**Calculated density, Poisson's ratio and Young's modulus of crystals that contain nitrogen**

This table gives density, Poisson's ratio and Young's modulus for 20 crystals that contain nitrogen. None of these values are measured. They come from PET-MAD-S 1.6 calculations carried out in UPET 0.3.1.

| crystal | structure | density (g/cm³) | Poisson's ratio | Young's modulus (GPa) |
|---|---|---|---|---|
| W2MoN3 | P-62c | 13.9 | 0.33 | 340.8 |
| WMo5N6 | C2/m | 10.4 | 0.27 | 415.8 |
| ZrHfMo2N4 | P-6m2 | 9.8 | 0.22 | 369.4 |
| TaNb3VN5 | R3m | 9.3 | 0.34 | 233.4 |
| ZrIn3N4 | Pm-3m | 8.1 | 0.26 | 270.7 |
| ZrHfTi2N4 | Cm | 8.1 | 0.24 | 349.6 |
| Mg2TaN3 | C2/m | 7.2 | 0.19 | 348.7 |
| Ti4Ru2C3N3 | Pm | 6.5 | 0.29 | 315.5 |
| Y2ScInN4 | R3m | 6.1 | 0.24 | 257.9 |
| AlIn2Sb2N | C2/m | 5.8 | 0.38 | 29.1 |
| TiN | rock salt | 5.4 | 0.25 | 382.4 |
| Al2InSbN4 | Pm | 5.4 | 0.38 | 98.8 |
| AlIn2As2N | I-4m2 | 5.3 | 0.30 | 94.9 |
| SiSn2N4 | P2_1/m | 5.3 | 0.36 | 128.9 |
| Sc5InN6 | C2/m | 5.1 | 0.20 | 347.2 |
| YScAlN3 | C2/c | 4.8 | 0.21 | 312.0 |
| NaSbN2 | I-42d | 4.6 | 0.29 | 87.5 |
| Al3GaB2N6 | P31m | 4.0 | 0.25 | 377.3 |
| GaInC3N6 | R3c | 3.7 | 0.32 | 88.3 |
| AlB2N3 | I-4m2 | 3.5 | 0.19 | 548.7 |

Crystals with a higher Poisson's ratio mostly have a lower Young's modulus, though this is a tendency and not a strict rule. WMo5N6 and YScAlN3 go against this trend. WMo5N6 has the higher Poisson's ratio of the two (0.27 against 0.21), yet its Young's modulus (415.8 GPa) is higher than that of YScAlN3 (312.0 GPa).